Calculated mean nearest-neighbour distance and formation energy of crystals of 5 elements

This section reports the mean nearest-neighbour distance and formation energy of 10 crystals of 5 elements. The values were computed at the PBEsol level using Quantum ESPRESSO.

| crystal | mean nearest-neighbour distance (Å) | formation energy (eV/atom) |
|---|---|---|
| BaNa2MgP2O8 (P-3m1) | 1.785 | -2.647 |
| AlCdCuHgSe4 (I-4) | 2.457 | -0.484 |
| Sr2Ti2As2OF2 (I4/mmm) | 2.351 | -2.452 |
| BaSrTiSnO6 (F-43m) | 2.144 | -2.772 |
| Cs2Pb2I3Br2Cl (Fmmm) | 3.203 | -1.312 |
| ZrHfTi2Pb4O12 (I4mm) | 2.037 | -2.498 |
| Ni2PdPtRu2Si3 (Amm2) | 2.307 | -0.579 |
| AlGaIn4As5P (Cm) | 2.523 | -0.247 |
| Ba2Ca2Cu3HgO8 (P4/mmm) | 2.095 | -1.782 |
| AlGaIn2SbAs3 (Cm) | 2.546 | -0.182 |

The mean nearest-neighbour distance ranges from 1.785 Å for BaNa2MgP2O8 to 3.203 Å for Cs2Pb2I3Br2Cl. Crystals with a larger mean nearest-neighbour distance tend to have a higher formation energy as well. The tendency does not hold for BaSrTiSnO6 and ZrHfTi2Pb4O12: BaSrTiSnO6 has the larger mean nearest-neighbour distance, 2.144 Å against 2.037 Å, but a lower formation energy, -2.772 eV/atom against -2.498 eV/atom. With mean nearest-neighbour distances of 2.351 Å and 2.307 Å, Sr2Ti2As2OF2 and Ni2PdPtRu2Si3 are close in mean nearest-neighbour distance. In formation energy they are far apart, at -2.452 eV/atom and -0.579 eV/atom.